For 12 crystals that contain antimony, the band gap and effective electron mass were calculated with LDA, using VASP, and are listed in the table. The crystal structures had been relaxed with PBE before these calculations. With LDA, calculated band gaps tend to fall below measured values.

```
crystal            band gap (eV)  electron mass (mₑ)
Cs2LiSbBr6 (Amm2)          0.499               0.139
Al12Sb2As9P (Pm)           1.098               0.184
K4Ag2BiSb (Amm2)           0.838               0.189
Cs2K2Ag2BiSb (Pm)          0.782               0.190
Cs4Ag2BiSb (Amm2)          0.756               0.197
Cs3KAg2BiSb (Pm)           0.762               0.197
ScPb2SbO6 (Fm-3m)          2.548               0.298
SbAsO5 (C2/c)              1.777               0.436
Li2TaSbO6 (R-3)            2.808               0.641
Ta2SbAsO8 (Pnn2)           2.784               1.208
K4TaSbO6 (P3)              2.818               1.391
K4VSbO6 (P3)               1.695               1.486
```

The band gap ranges from 0.499 eV for Cs2LiSbBr6 to 2.818 eV for K4TaSbO6. Crystals with a larger band gap tend to have a larger effective electron mass as well. The trend does not hold for Al12Sb2As9P and Cs4Ag2BiSb. Although Al12Sb2As9P has a larger band gap (1.098 eV versus 0.756 eV), its effective electron mass is smaller, at 0.184 mₑ compared with 0.197 mₑ.